Calculated ionisation energy and band gap for single layers

Below are 6 single layers with their ionisation energy and band gap. All values were calculated in Quantum ESPRESSO 7.5 at the PBE+D3 level. Geometries: taken from a prior relaxation with PBEsol.

| crystal | ionisation energy (eV) | band gap (eV) |
|---|---|---|
| InTe | 5.003 | 1.29 |
| As2Se3 | 5.339 | 1.37 |
| In2TeS | 5.229 | 1.66 |
| As2S3 | 5.651 | 1.94 |
| InS | 5.742 | 2.08 |
| As2O3 | 6.050 | 4.33 |

- Most crystals with a larger band gap have a higher ionisation energy too, but the trend is not strict.
- Compare In2TeS with As2Se3: In2TeS has the larger band gap (1.66 eV against 1.37 eV) but the lower ionisation energy (5.229 eV against 5.339 eV).
- As2O3 has the largest band gap, at 4.33 eV. InTe has the smallest, at 1.29 eV.